## Calculated substitution energy, distance to the site's neighbours and change in volume per atom of point defects in crystals that contain magnesium

Calculated values of substitution energy, distance to the site's neighbours and change in volume per atom for 10 point defects in crystals that contain magnesium follow. Method: PET-OMAD-S+D3(BJ). Program: UPET.

| crystal | crystal structure | defect | substitution energy (eV) | mean distance to neighbours (Å) | change in volume (%) |
|---|---|---|---|---|---|
| MgSiAs2 | I-42d | S-doped, cell of 32 atoms | -0.99 | 2.4158 | -1.012 |
| MgZnCdTe3 | P6_3mc | Se-doped, cell of 36 atoms | -0.74 | 2.5647 | -1.218 |
| Mg2SeS | R3m | Cl-doped, cell of 32 atoms | -0.09 | 2.5967 | 0.168 |
| MgZn5Te3S3 | P3m1 | I-doped, cell of 36 atoms | 0.74 | 2.8371 | 2.338 |
| MgSnSeS | R3m | Al-doped, cell of 28 atoms | 1.13 | 2.5192 | -0.709 |
| MgZnO2 | R3m | La-doped, cell of 32 atoms | 1.45 | 2.2704 | 4.637 |
| MgGeP2 | I-42d | Bi-doped, cell of 32 atoms | 1.56 | 2.6023 | 2.431 |
| Mg3AsP | Pmm2 | Sb-doped, cell of 30 atoms | 2.96 | 2.7543 | 2.091 |
| CaMg3O8 | R-3 | Na-doped, cell of 48 atoms | 3.29 | 2.2345 | 1.138 |
| Mg3Zn2O5 | I4/mmm | Bi-doped, cell of 50 atoms | 6.63 | 2.2933 | 3.884 |

The change in volume per atom mostly follows the substitution energy, being larger in crystals whose substitution energy is higher. Na-doped CaMg3O8 and La-doped MgZnO2 run against the tendency. Na-doped CaMg3O8 has the higher substitution energy, 3.29 eV against 1.45 eV, yet the smaller change in volume per atom, 1.138 % against 4.637 %. The highest substitution energy belongs to Bi-doped Mg3Zn2O5 (6.63 eV), the lowest substitution energy to S-doped MgSiAs2 (-0.99 eV). Mean substitution energy: 3.79 eV for the 3 crystals that contain oxygen, 0.65 eV for the rest.

The defects are neutral, and their energies refer to atoms exchanged with the pure elements.